Below are the maximum shift of a host atom and outward shift of the neighbours of 14 point defects in crystals that contain vanadium. These were computed, not measured. We used PET-MAD-S 1.6 as run in UPET 0.3.1.

```
crystal	crystal structure	defect	max. shift of a host atom (Å)	mean outward shift of neighbours (Å)
HfTiVN3	P3m1	Hf vacancy, cell of 23 atoms	0.20	0.0
V5Mo	P-3m1	Mo vacancy, cell of 35 atoms	0.08	-0.1
NbVC	P3m1	V vacancy, cell of 26 atoms	0.11	0.1
TiVC2	R-3m	V vacancy, cell of 27 atoms	0.07	0.0
ScVB4	Pmmm	B vacancy (site 2 of 2), cell of 23 atoms	0.20	0.1
Ta2V	I4/mmm	V vacancy, cell of 26 atoms	0.08	-0.1
V2AlC	P6_3/mmc	Al-on-V antisite, cell of 32 atoms	0.04	0.0
VIr3	Cu3Au type	Ir-on-V antisite, cell of 32 atoms	0.02	0.0
V4W3	I4/mmm	V-on-W antisite (8-fold site), cell of 35 atoms	0.02	0.0
V3Ge	Pm-3n	Ge-on-V antisite, cell of 32 atoms	0.12	0.0
NbVC2	R-3m	Nb vacancy, cell of 27 atoms	0.07	0.0
Li3VO4	Pmn2_1	Li-on-V antisite, cell of 32 atoms	1.60	-0.3
V	bcc	V vacancy, cell of 31 atoms	0.12	-0.1
VW4Si7Ge3	Cm	Si vacancy (site 3 of 7), cell of 29 atoms	0.16	0.0
```

No clear pattern connected maximum shift of a host atom with outward shift of the neighbours among these crystals.